### A table of lattice parameter a and lattice parameter b for crystals of space group P2/m that contain iodine

The lattice parameter a and lattice parameter b shown for these 6 crystals of space group P2/m that contain iodine are calculated values, obtained with PET-MAD-S 1.6+D3(BJ) in UPET 0.3.1.

| crystal | a (Å) | b (Å) |
|---|---|---|
| SnPb3I8 | 7.5093 | 4.5597 |
| MgPb3I8 | 7.0081 | 4.4237 |
| CaCdI4 | 6.9372 | 4.3274 |
| Ga2Te2ICl | 5.9989 | 4.1116 |
| MgZnI4 | 6.7640 | 4.0768 |
| Na3Li3I2Cl4 | 6.9164 | 3.9847 |

The largest lattice parameter b in the table belongs to SnPb3I8, at 4.5597 Å, and the smallest lattice parameter b to Na3Li3I2Cl4, at 3.9847 Å. As a rule, though not without exceptions, the lattice parameter a is larger where the lattice parameter b is larger. Ga2Te2ICl and Na3Li3I2Cl4 do not fit the pattern. The lattice parameter b of Ga2Te2ICl, 4.1116 Å, is larger than that of Na3Li3I2Cl4, 3.9847 Å, but its lattice parameter a is smaller: 5.9989 Å versus 6.9164 Å.